**Computed maximum atomic spin moments of crystals that contain oxygen**

I ran PBEsol calculations in VASP for 12 crystals that contain oxygen, and the table gives their maximum atomic spin moments. The crystal structures used here had been relaxed beforehand with LDA. I did not calculate the mean atomic mass. It comes directly from the chemical formula.

| crystal | max. spin moment of an atom (μB) | mean atomic mass (u) |
|---|---|---|
| TaNbVWO8 (Pm) | 0.0 | 53.05 |
| Y2Ru2O7 (Fd-3m) | 0.3 | 44.72 |
| Ca2Cu3Cl2O4 (I4/mmm) | 0.4 | 36.88 |
| Sr2Cu3Cl2O4 (I4/mmm) | 0.5 | 45.52 |
| Sr6MgCdIr2O12 (R32) | 0.6 | 56.31 |
| Cu2GeSnO6 (R3) | 0.6 | 41.44 |
| NaFeO2 (R-3m) | 0.9 | 27.71 |
| Nb2VWO8 (P2/m) | 1.3 | 45.72 |
| V2MnCdO7 (C2) | 4.0 | 34.66 |
| V2Mn2O7 (C2/m) | 4.0 | 29.43 |
| Mn2P2O7 (P2_1/c) | 4.5 | 25.80 |
| Mn2P2O7 (C2/m) | 4.5 | 25.80 |

Crystals that contain manganese (4 of them) average 4.2 μB in maximum atomic spin moment, while the others average 0.6 μB. Where the maximum atomic spin moment is larger, the mean atomic mass is mostly lower. Against this trend, Nb2VWO8 has a mean atomic mass of 45.72 u, which is higher than the 36.88 u of Ca2Cu3Cl2O4, although its maximum atomic spin moment of 1.3 μB is larger than the 0.4 μB of Ca2Cu3Cl2O4. Comparing Sr6MgCdIr2O12 with Y2Ru2O7 gives another exception, since for Sr6MgCdIr2O12 a larger maximum atomic spin moment (0.6 μB against 0.3 μB) comes together with a mean atomic mass that is higher (56.31 u against 44.72 u).